Below you will find 9 point defects in crystals that contain titanium, each with its maximum gap near the Fermi level, substitution energy and maximum atomic spin moment. These numbers were calculated, not measured: the method is r2SCAN, and the program is VASP 6.6.1.

```
crystal     crystal structure                      defect  max. gap near the Fermi level (eV)  substitution energy (eV)  max. spin moment of an atom (μB)
PbTiO3                   P4mm  As-doped, cell of 30 atoms                                0.74                      6.26                               0.3
Ti2Pt2SiGe              P-4m2  Cu-doped, cell of 24 atoms                                0.97                      2.90                               0.2
KLaTi2O6               P4/mmm   N-doped, cell of 40 atoms                                1.56                      5.63                               0.5
SrTiO3                 I4/mcm   K-doped, cell of 40 atoms                                1.78                     14.14                               0.4
TiNiO3                    R-3  Al-doped, cell of 40 atoms                                2.02                     -3.71                               1.6
TiO2                 I4_1/amd  Mg-doped, cell of 30 atoms                                2.42                      6.60                               0.2
Zr2HfTiO8                C222   Y-doped, cell of 36 atoms                                2.81                      2.74                               0.5
Zr3TiO8                 I-42m   F-doped, cell of 24 atoms                                3.39                      0.33                               0.5
MgTiO3                    R3c  In-doped, cell of 40 atoms                                3.56                      7.26                               0.1
```

Of all the crystals in the table, K-doped SrTiO3 has the highest substitution energy, 14.14 eV, and Al-doped TiNiO3 has the lowest, -3.71 eV. As a general tendency, the substitution energy is lower where the maximum atomic spin moment is larger. K-doped SrTiO3 and Cu-doped Ti2Pt2SiGe go against this. With 0.4 μB, K-doped SrTiO3 has the larger maximum atomic spin moment (for Cu-doped Ti2Pt2SiGe it is 0.2 μB), but the substitution energy of K-doped SrTiO3, 14.14 eV, is higher than that of Cu-doped Ti2Pt2SiGe, 2.90 eV.

The defects are neutral. Their energies assume that atoms are exchanged with the pure elements.